### Minimum direct gap, volume per atom and effective hole mass of crystals of space group I-42d

Here are 13 crystals of space group I-42d. Their minimum direct gap, volume per atom and effective hole mass were calculated with HSE06 in the unnamed code.

```
crystal  minimum direct gap (eV)  volume per atom (Å³)  hole mass (mₑ)
ScCuSe2                     2.40                 24.68           1.622
ScAgSe2                     2.98                 27.96           1.482
SiS2                        4.41                 22.60           1.144
NaInS2                      3.09                 26.84           0.727
LiInS2                      3.30                 22.82           0.723
GeS2                        3.88                 24.67           0.665
GeSe2                       2.81                 28.66           0.513
CdSiP2                      2.01                 21.24           0.300
CaSiAs2                     2.09                 24.20           0.291
MgHgTe2                     1.58                 34.52           0.268
MgSiAs2                     1.81                 23.42           0.257
GaCuTe2                     1.32                 27.65           0.222
InAuS2                      0.38                 24.19           0.169
```

MgHgTe2 has the largest volume per atom (34.52 Å³), CdSiP2 the smallest (21.24 Å³). The volume per atom says little about the minimum direct gap here. The 4 crystals that contain silicon have a mean volume per atom of 22.87 Å³, the others 26.89 Å³.